**Minimum direct gaps for a set of crystals that contain lithium**

The table lists the minimum direct gaps of 16 crystals that contain lithium, calculated with PBE in FLEUR. Prior to these calculations, the structures were relaxed with PBEsol. No calculation is involved in the mean atomic mass, which is determined by the formula.

```
crystal	mean atomic mass (u)	minimum direct gap (eV)
KLiTa2O6 (R32)	50	2.661
LiCoO2 (P6_3mc)	24	1.163
Li2O (Pn-3m)	10	3.239
Li3SbO4 (I4/mmm)	26	2.397
Li7AgO4 (Cm)	18	2.199
Na3LiI4 (P-43m)	73	3.906
Li3BiS3 (R3c)	47	2.792
Li2ZrF6 (P-31m)	24	6.962
LiCl (rock salt)	21	6.568
LiCuO2 (C2/m)	26	0.762
LiBiO2 (R-3m)	62	1.472
LiF (rock salt)	13	9.228
LiTaO3 (P4/mbm)	47	2.831
LiBr (rock salt)	43	5.161
LiTaO3 (P6_322)	47	3.452
LiI (rock salt)	67	4.495
```

In these data, the mean atomic mass gives no clear indication of the minimum direct gap.